Volume per atom and formation energy of selected crystals that contain titanium

Using PBE within SIESTA 5.4.2, we calculated the volume per atom and formation energy of 20 crystals that contain titanium. The results are collected in the table. Values of the mean atomic mass follow from the formula of each crystal and are not calculation results.

<table>
<tr><th>crystal</th><th>volume per atom (Å³)</th><th>mean atomic mass (u)</th><th>formation energy (eV/atom)</th></tr>
<tr><td>Ba2HfTiO6 (P4/mmm)</td><td>14.01</td><td>59.70</td><td>-3.35</td></tr>
<tr><td>TiV3O8 (Immm)</td><td>10.16</td><td>27.39</td><td>-2.60</td></tr>
<tr><td>TiTa2IrO8 (Imm2)</td><td>11.50</td><td>60.83</td><td>-2.49</td></tr>
<tr><td>ZrHfTi2N4 (R3m)</td><td>10.86</td><td>52.68</td><td>-1.91</td></tr>
<tr><td>Zr2TiNbN4 (Cmmm)</td><td>11.28</td><td>47.41</td><td>-1.74</td></tr>
<tr><td>Hf5TiC2N4 (P-3m1)</td><td>11.76</td><td>85.03</td><td>-1.61</td></tr>
<tr><td>Ti4TeS3 (P-6m2)</td><td>16.58</td><td>51.91</td><td>-1.28</td></tr>
<tr><td>TiSi2 (Fddd)</td><td>14.25</td><td>34.68</td><td>-0.57</td></tr>
<tr><td>Ti5Pd3Si8 (Pm)</td><td>15.03</td><td>48.95</td><td>-0.56</td></tr>
<tr><td>HfTi3Si8 (Amm2)</td><td>14.97</td><td>45.56</td><td>-0.56</td></tr>
<tr><td>TiNbSi4 (Amm2)</td><td>14.76</td><td>42.19</td><td>-0.49</td></tr>
<tr><td>TiMoC (I-4m2)</td><td>13.05</td><td>51.94</td><td>-0.45</td></tr>
<tr><td>TiTaAl6 (P4/mmm)</td><td>15.96</td><td>48.84</td><td>-0.36</td></tr>
<tr><td>TiTaSi2 (R-3m)</td><td>16.82</td><td>71.25</td><td>-0.28</td></tr>
<tr><td>TiNbRe2 (C2/m)</td><td>15.84</td><td>128.30</td><td>-0.27</td></tr>
<tr><td>TiC (zinc blende)</td><td>13.26</td><td>29.94</td><td>-0.24</td></tr>
<tr><td>TiZnCS (R3m)</td><td>16.96</td><td>39.33</td><td>-0.17</td></tr>
<tr><td>MgTiNi2Bi2 (R3m)</td><td>19.79</td><td>101.25</td><td>-0.17</td></tr>
<tr><td>TiTa2W (C2/m)</td><td>17.33</td><td>148.40</td><td>-0.01</td></tr>
<tr><td>MgTi (CsCl type)</td><td>19.01</td><td>36.09</td><td>0.26</td></tr>
</table>

With some exceptions, the crystals with a larger volume per atom also show a higher formation energy. This tendency is not without exceptions. Although Ti4TeS3 has the larger volume per atom (16.58 Å³ against 13.26 Å³ for TiC), its formation energy of -1.28 eV/atom is lower than that of TiC, -0.24 eV/atom. For the 3 entries that contain nitrogen, the mean volume per atom amounts to 11.30 Å³, as against 15.25 Å³ for the rest.